**The band gaps of crystals that contain fluorine**

For 11 crystals that contain fluorine, we calculated the band gaps with rev-vdW-DF2, using CP2K 2026.2. The results are collected in the table that follows. The atomic positions and cell shapes come from an earlier relaxation with PBEsol, a different method from the one used for the values themselves. Unlike the other columns, the mean atomic mass requires no calculation of the crystal. The formula alone fixes it.

| crystal | mean atomic mass (u) | band gap (eV) |
|---|---|---|
| BaCa2F6 (P-3m1) | 36.83 | 6.532 |
| Ca2ZnF6 (Immm) | 28.84 | 5.201 |
| BaZn2F6 (P-3m1) | 42.45 | 3.718 |
| K2NaBiF6 (P4/mmm) | 42.42 | 3.391 |
| ZnCd2F6 (Immm) | 44.91 | 2.998 |
| ZnSn2F6 (Immm) | 46.31 | 2.963 |
| PbBrF (P4/nmm) | 102.03 | 2.524 |
| CaZnAsF (P4/nmm) | 49.84 | 1.069 |
| Ag5Cl4F (I4/mmm) | 70.01 | 0.301 |
| BaZnAsF (P4/nmm) | 74.16 | 0.183 |
| Re2N3F3 (C2) | 58.93 | 0.000 |

The largest band gap belongs to BaCa2F6 (6.532 eV), while Re2N3F3 has the smallest (0.000 eV). On the whole, the band gap and the mean atomic mass move in opposite directions: where the band gap is larger, the mean atomic mass is usually lower. Compare PbBrF and Re2N3F3: the band gap is larger for PbBrF (2.524 eV, against 0.000 eV), while the mean atomic mass is higher (102.03 u, against 58.93 u). If we separate the 3 crystals that contain calcium from the rest, the mean band gap comes to 4.267 eV for that group and 2.010 eV for the others.